Table of surface energy and work function for films that contain gallium

For 7 films that contain gallium, the surface energy and work function given below were calculated with PBE using GPAW.

<table>
<tr><th>crystal</th><th>crystal structure</th><th>film</th><th>surface energy (J/m²)</th><th>work function (eV)</th></tr>
<tr><td>Ga2BiSb(110)</td><td>I-42d</td><td>6.7 Å</td><td>0.4</td><td>4.372</td></tr>
<tr><td>GaAu(100)</td><td>Pnma</td><td>9.3 Å</td><td>0.7</td><td>4.283</td></tr>
<tr><td>Li4Mg2GaAu(11-20)</td><td>R3m</td><td>6.9 Å</td><td>0.8</td><td>3.695</td></tr>
<tr><td>GaSe(10-10)</td><td>NiAs type</td><td>13.1 Å</td><td>0.3</td><td>4.811</td></tr>
<tr><td>YGa2(11-20)</td><td>P6/mmm</td><td>12.7 Å</td><td>1.2</td><td>4.266</td></tr>
<tr><td>LiHfGa(11-20)</td><td>P-6m2</td><td>6.6 Å</td><td>1.4</td><td>3.971</td></tr>
<tr><td>Ga3BiAs2(100)</td><td>I-4m2</td><td>6.3 Å</td><td>0.5</td><td>4.437</td></tr>
</table>

A larger work function tends to go with a lower surface energy. The tendency does not hold for YGa2(11-20) and Li4Mg2GaAu(11-20): the work function of YGa2(11-20) is larger (4.266 eV against 3.695 eV), while its surface energy is higher (1.2 J/m² against 0.8 J/m²).